For 6 crystals that contain cadmium, the mean nearest-neighbour distance and transverse speed of sound were determined by calculation. The method was PBEsol and the code was Quantum ESPRESSO 7.5.

| crystal | structure | mean nearest-neighbour distance (Å) | transverse speed of sound (km/s) |
|---|---|---|---|
| LiCdAs | half-Heusler | 2.703 | 2.5 |
| Cd4Se3S | P-43m | 2.577 | 1.7 |
| CaCdC2O6 | R-3 | 1.498 | 2.9 |
| Cd3Pd | Cu3Au type | 2.945 | 1.7 |
| CdSiAsP | I2_12_12_1 | 2.362 | 2.8 |
| CdTe | zinc blende | 2.816 | 1.6 |

In broad terms, the mean nearest-neighbour distance tends to be smaller where the transverse speed of sound is higher. One exception is LiCdAs relative to Cd4Se3S. The transverse speed of sound is 2.5 km/s for LiCdAs and 1.7 km/s for Cd4Se3S, but the mean nearest-neighbour distance of LiCdAs, 2.703 Å, is larger than the 2.577 Å of Cd4Se3S. The largest mean nearest-neighbour distance in the table belongs to Cd3Pd (2.945 Å), and the smallest to CaCdC2O6 (1.498 Å).